Crystals of space group P-3m1 that contain sulfur compared by band gap and volume per atom

For 10 crystals of space group P-3m1 that contain sulfur, the table gives the band gap and volume per atom as calculated with r2SCAN+D3(BJ) in GPAW.

| crystal | band gap (eV) | volume per atom (Å³) |
|---|---|---|
| TaWS4 | 0.00 | 18.7 |
| TaMoS4 | 0.00 | 18.7 |
| Zr2TiVS8 | 0.00 | 20.4 |
| TiSeS | 0.00 | 20.3 |
| AsS | 0.18 | 20.8 |
| ZrTiS4 | 0.46 | 20.8 |
| TiSn3Se4S4 | 0.51 | 23.6 |
| ZrSn3Se4S4 | 0.98 | 24.4 |
| ZrHf2S6 | 1.21 | 22.4 |
| BaLi2S2 | 3.10 | 22.5 |

- The volume per atom and the band gap follow a common tendency, with a larger volume per atom generally going with a larger band gap.
- TiSn3Se4S4 departs from this trend: its volume per atom is larger than that of ZrHf2S6 (23.6 Å³ against 22.4 Å³), yet its band gap is smaller (0.51 eV against 1.21 eV).
- Close agreement in volume per atom, 22.4 Å³ for ZrHf2S6 and 22.5 Å³ for BaLi2S2, comes with a clear difference in band gap, 1.21 eV and 3.10 eV.

Calculations of this kind do not show whether all of these crystals can be made, and some of them exist only on paper.